**Calculated values of band gap and formation energy, crystals of space group I4_1/a**

The table lists the band gap and formation energy of 12 crystals of space group I4_1/a, calculated with PBEsol in VASP 6.6.1.

| crystal | band gap (eV) | formation energy (eV/atom) |
|---|---|---|
| Li2Si2O5 | 4.34 | -2.62 |
| RbReO4 | 4.25 | -1.85 |
| LaNbO4 | 4.13 | -3.26 |
| YNbO4 | 3.83 | -3.30 |
| ScNbO4 | 3.34 | -3.17 |
| ZnAg2O4 | 0.81 | -0.44 |
| CaMn2O4 | 0.63 | -2.11 |
| WPO4 | 0.00 | -1.41 |
| CdNi2O4 | 0.00 | -0.91 |
| In4Ni | 0.00 | -0.07 |
| In4Cu | 0.00 | 0.02 |
| HfGeS4 | 0.00 | -0.85 |

Moving down the group in ScNbO4 3.34 eV, YNbO4 3.83 eV, LaNbO4 4.13 eV, the band gap grows steadily. The band gap mostly decreases as the formation energy increases, with some exceptions.

The tendency does not hold for Li2Si2O5 and YNbO4. Although Li2Si2O5 has a higher formation energy (-2.62 eV/atom against -3.30 eV/atom), its band gap is larger (4.34 eV against 3.83 eV). Averaged over the 3 crystals that contain niobium, the band gap is 3.77 eV. For the rest of the table the mean is 1.11 eV.